This memo reports volume per atom and formation energy for 9 crystals that contain silver. All values come from PBEsol calculations in VASP.

| crystal | structure | volume per atom (Å³) | formation energy (eV/atom) |
|---|---|---|---|
| Ba3AgN | P6_3/mmc | 32.5 | -0.38 |
| Al4CuAgPt2 | Cmmm | 14.4 | -0.55 |
| CaAgP | P-62m | 19.2 | -0.81 |
| CaHfAg7Hg3 | Pm | 19.0 | -0.08 |
| Cd3Cu7Ag2 | P-4m2 | 14.3 | 0.07 |
| TbGaAg2 | Heusler | 19.1 | -0.31 |
| AlCu2AgTe4 | I-42m | 26.9 | -0.12 |
| Na3AgO3 | P4_2/mnm | 14.4 | -1.05 |
| La3Zn2Ag | P-3m1 | 25.7 | -0.25 |

At 0.07 eV/atom, the formation energy of Cd3Cu7Ag2 is the highest in the set. Na3AgO3 has the lowest, -1.05 eV/atom. These results do not tie the formation energy to the volume per atom in any consistent way. CaAgP and CaHfAg7Hg3 agree closely in volume per atom at 19.2 Å³ and 19.0 Å³, but their formation energies of -0.81 eV/atom and -0.08 eV/atom are clearly apart.